# Crystals of space group C2/m: band gap, effective hole mass, formation energy and volume per atom

This screening covers 7 crystals of space group C2/m. For each crystal, the band gap, effective hole mass, formation energy and volume per atom were computed at the LDA level using CP2K 2026.2.

```
crystal     band gap (eV)  hole mass (mₑ)  formation energy (eV/atom)  volume per atom (Å³)
Ga3Te2Se              0.7            0.31                     -0.3989                  27.7
Pb5Te4S               0.4            0.08                     -0.4158                  30.3
MnI2                  1.2            0.62                     -0.7458                  30.9
CaMg2Hg3O6            2.0            1.24                     -1.7721                  14.1
Y2Sc3InN6             0.6            0.51                     -1.8812                  12.2
Pb2OF2                2.6            0.68                     -1.9165                  18.5
Ca5SeS4               2.0            0.47                     -2.3186                  22.4
```

Crystals with a larger band gap tend to have a larger effective hole mass. The trend is not strict. Ca5SeS4 and MnI2 run against this trend. Ca5SeS4 has the larger band gap (2.0 eV against 1.2 eV). Yet its effective hole mass is smaller, at 0.47 mₑ against 0.62 mₑ. Of all crystals listed, CaMg2Hg3O6 has the largest effective hole mass (1.24 mₑ). Pb5Te4S has the smallest effective hole mass (0.08 mₑ).

A known tendency of LDA is to give band gaps that are smaller than measured values.